Crystals of space group I4_1md: calculated elastic constant C12, mean nearest-neighbour distance, density and transverse speed of sound

Consider the 16 crystals of space group I4_1md in the table below, whose elastic constant C12, mean nearest-neighbour distance, density and transverse speed of sound have been obtained from PBEsol calculations run in VASP.

| crystal | C12 (GPa) | mean nearest-neighbour distance (Å) | density (g/cm³) | transverse speed of sound (km/s) |
|---|---|---|---|---|
| TaN | 175 | 2.2074 | 15.190 | 4.216 |
| WAs | 199 | 2.5457 | 13.397 | 2.552 |
| WP | 206 | 2.4473 | 12.466 | 3.146 |
| TiWN | 155 | 2.0707 | 11.578 | 3.363 |
| IrSnO4 | 49 | 1.9979 | 9.066 | 3.058 |
| MoAs | 171 | 2.5367 | 8.919 | 3.185 |
| BaPdTe | 33 | 2.9439 | 7.259 | 1.862 |
| TiMoC | 142 | 2.0332 | 6.830 | 3.481 |
| SrPdTe | 36 | 2.8729 | 6.757 | 1.849 |
| CaPdTe | 42 | 2.7956 | 6.214 | 1.687 |
| SnSiO4 | 12 | 1.8126 | 5.811 | 4.042 |
| Ga2TeSe2 | 13 | 2.4501 | 5.010 | 1.794 |
| BaAlGe | 33 | 2.8332 | 4.848 | 2.602 |
| LaAlSi | 58 | 2.7033 | 4.830 | 3.492 |
| Ga2TeS2 | 13 | 2.3438 | 4.378 | 2.133 |
| SiCO4 | 59 | 1.4160 | 3.031 | 4.762 |

Broadly speaking, the crystals with a larger mean nearest-neighbour distance are those with a lower transverse speed of sound, though the link is a tendency rather than a rule. A case that runs against it is BaAlGe, whose mean nearest-neighbour distance of 2.8332 Å exceeds the 2.4501 Å of Ga2TeSe2, while its transverse speed of sound of 2.602 km/s is higher than the value for Ga2TeSe2, 1.794 km/s. The same kind of reversal occurs for LaAlSi relative to IrSnO4. Here LaAlSi is the crystal with the larger mean nearest-neighbour distance, 2.7033 Å as opposed to 1.9979 Å, while its transverse speed of sound turns out to be higher than that of IrSnO4 (3.492 km/s against 3.058 km/s). Although the mean nearest-neighbour distance of WP (2.4473 Å) is close to that of Ga2TeSe2 (2.4501 Å), the two crystals differ clearly in transverse speed of sound, with 3.146 km/s and 1.794 km/s. For the 5 crystals that contain tellurium, the transverse speed of sound averages 1.865 km/s, whereas the remaining crystals have a mean of 3.445 km/s.